## Computed mean nearest-neighbour distance and surface energy for a set of films that contain silicon

Calculations with MACE-MPA-0 in MACE 0.3.16 give the mean nearest-neighbour distance and surface energy of the 13 films that contain silicon listed below.

\begin{tabular}{lrrrr}
\hline
crystal & crystal structure & film & mean nearest-neighbour distance (Å) & surface energy (J/m²) \\
\hline
TaWSi4(100) & C2/m & 4.0 Å & 2.5489 & 2.0 \\
TiSi(100) & Cmmm & 9.0 Å & 2.6313 & 1.8 \\
Pt2SiGe(010) & Pmc2\_1 & 6.0 Å & 2.3522 & 1.5 \\
Al2SiGeO7(010) & Cm & 11.8 Å & 1.7264 & 1.7 \\
MgSiN2(110) & I-42d & 8.1 Å & 1.7966 & 2.3 \\
WSiGe(110) & I4mm & 13.9 Å & 2.5820 & 1.5 \\
CoCuSi4(11-20) & R-3m & 3.9 Å & 2.3508 & 1.1 \\
SnGeSiC(11-20) & R3m & 5.6 Å & 2.0415 & 1.0 \\
NiRuSi2(100) & P2\_1 & 9.2 Å & 2.3709 & 1.6 \\
TaIrSi2(100) & Pmn2\_1 & 8.3 Å & 2.4616 & 1.4 \\
PdPtSi2(010) & Pmc2\_1 & 6.1 Å & 2.3714 & 1.7 \\
Ni2Si(111) & antifluorite & 15.2 Å & 2.2810 & 1.4 \\
CoRuSi2(110) & P4/mmm & 6.1 Å & 2.4042 & 1.4 \\
\hline
\end{tabular}

No clear connection between the mean nearest-neighbour distance and the surface energy appears among these crystals.